## Calculated band gap and effective electron mass of crystals of space group I4/mmm

The band gap and effective electron mass of 6 crystals of space group I4/mmm are collected here. Each value is the result of a calculation with PBE+D3(BJ) in SIESTA 5.4.2.

| crystal | band gap (eV) | electron mass (mₑ) |
|---|---|---|
| RbAgO | 1.4 | 0.553 |
| K5Sr2As3 | 0.4 | 0.150 |
| KAgO | 1.5 | 0.586 |
| K2MgH2F2 | 4.8 | 0.671 |
| CsAgO | 1.5 | 0.495 |
| NaAgO | 1.2 | 0.522 |

In most pairs of crystals, the one with the larger band gap also has the larger effective electron mass. Not every crystal fits. CsAgO has the larger band gap (1.5 eV, against 1.4 eV for RbAgO) but the smaller effective electron mass (0.495 mₑ, against 0.553 mₑ). K2MgH2F2 has the largest band gap in the table, 4.8 eV. The smallest band gap belongs to K5Sr2As3, at 0.4 eV.